Results for crystals of space group P31m: mean nearest-neighbour distance, maximum zone-centre phonon frequency without LO shift and elastic constant C12

Here we have 11 crystals of space group P31m. Their mean nearest-neighbour distance, maximum zone-centre phonon frequency without LO shift and elastic constant C12 were computed with PET-OMAD-S, using UPET.

| crystal | mean nearest-neighbour distance (Å) | max. phonon at Γ, no LO shift (cm⁻¹) | C12 (GPa) |
|---|---|---|---|
| Ca6Bi3Br2Cl | 2.94 | 214 | 18 |
| Ca6Sb3Br2Cl | 2.92 | 223 | 20 |
| Ca6P3Br2Cl | 2.80 | 289 | 21 |
| Zn2CdSn3Se3S3 | 2.51 | 293 | 26 |
| AlGa2In3As6 | 2.50 | 323 | 44 |
| Al6P5N | 2.17 | 593 | 71 |
| In6PN5 | 2.19 | 560 | 89 |
| Ga6PN5 | 1.98 | 645 | 104 |
| NbV5C3 | 2.01 | 737 | 114 |
| Al6PN5 | 1.93 | 719 | 121 |
| TaNbCN | 2.23 | 660 | 166 |

The maximum zone-centre phonon frequency without LO shift and the elastic constant C12 tend to go up together: where the maximum zone-centre phonon frequency without LO shift is higher, the elastic constant C12 is mostly higher as well. The tendency does not hold for NbV5C3 compared with TaNbCN. Although the maximum zone-centre phonon frequency without LO shift of NbV5C3 is higher, at 737 cm⁻¹ against 660 cm⁻¹, its elastic constant C12 of 114 GPa is lower than the 166 GPa of TaNbCN. In the series Al6PN5 121 GPa, Ga6PN5 104 GPa, In6PN5 89 GPa, only one element changes, moving down its group, and the elastic constant C12 falls at every step. Averaged over the 3 crystals that contain calcium, the elastic constant C12 is 20 GPa, compared with 92 GPa for the rest. The elastic constant C12 runs from 18 GPa for Ca6Bi3Br2Cl up to 166 GPa for TaNbCN.